# Calculated density of states near the Fermi level and Fermi velocity of crystals that contain copper

We calculated the density of states near the Fermi level and Fermi velocity of 9 crystals that contain copper using WC as implemented in GPAW. The table below collects the values. The calculations started from structures that had already been relaxed with PBE. Unlike the other columns, the mean atomic mass required no calculation beyond the formula.

```
crystal,DOS within 0.2 eV of the Fermi level (states/eV per atom),mean Fermi velocity (×10⁵ m/s),mean atomic mass (u)
CuO (P4_2/mmc),0.561,2.96,40
AlCu (CsCl type),0.340,9.54,45
AlCu3 (Fm-3m),0.272,11.75,54
MnCu3 (P4/mmm),0.546,4.92,61
FeCu3 (P4/mmm),0.628,4.33,62
AlNiCuAg (F-43m),0.439,7.87,64
Cu3Pd (Cu3Au type),0.377,6.20,74
AlNiCuPt (F-43m),0.502,6.39,86
AlNiCuAu (F-43m),0.438,7.87,87
```

Where the density of states near the Fermi level was higher, the Fermi velocity was usually lower. A counterexample came from AlNiCuAg and Cu3Pd: with 0.439 states/eV per atom the density of states near the Fermi level of AlNiCuAg was higher than the 0.377 states/eV per atom of Cu3Pd, but its Fermi velocity of 7.87 ×10⁵ m/s was higher than 6.20 ×10⁵ m/s. No crystal in the table exceeded the Fermi velocity of AlCu3, which came to 11.75 ×10⁵ m/s, and none fell below the 2.96 ×10⁵ m/s of CuO.